### Results for films that contain titanium: net spin moment per atom and density of states near the Fermi level

The table below lists the net spin moment per atom and density of states near the Fermi level of 9 films that contain titanium, which I calculated with PBEsol in Quantum ESPRESSO 7.5.

| crystal | crystal structure | film | net moment per atom (μB) | DOS within 0.2 eV of the Fermi level (states/eV per atom) |
|---|---|---|---|---|
| Ti9Se4O14(110) | – | 12 Å, Se at the surface | 0.03 | 0.477 |
| Ti2In3N5(110) | – | 8 Å, Ti at the surface | 0.09 | 0.489 |
| TiVSi4(110) | F222 | 6.0 Å | 0.19 | 0.625 |
| TiRuO4(010) | Cmmm | 6.6 Å | 0.18 | 0.684 |
| Ti2V2CN(100) | C2/m | 10.2 Å | 0.11 | 0.728 |
| TiCo3(111) | – | 8 Å, Co at the surface | 0.75 | 1.007 |
| YTiC(11-20) | – | 7 Å, Ti at the surface | 0.16 | 1.131 |
| Zr3Ti2(0001) | – | 13 Å, Ti at the surface | 0.32 | 1.362 |
| HfTi6In(0001) | – | 9 Å, In at the surface | 0.20 | 1.459 |

Crystals with a higher density of states near the Fermi level mostly had a larger net spin moment per atom as well. This did not hold for Ti2V2CN(100) compared with TiVSi4(110). With a higher density of states near the Fermi level of 0.728 states/eV per atom against 0.625 states/eV per atom, Ti2V2CN(100) still had a smaller net spin moment per atom, 0.11 μB against 0.19 μB. Of all the crystals in the table, TiCo3(111) came out with the largest net spin moment per atom, 0.75 μB, while Ti9Se4O14(110) came out with the smallest net spin moment per atom, 0.03 μB.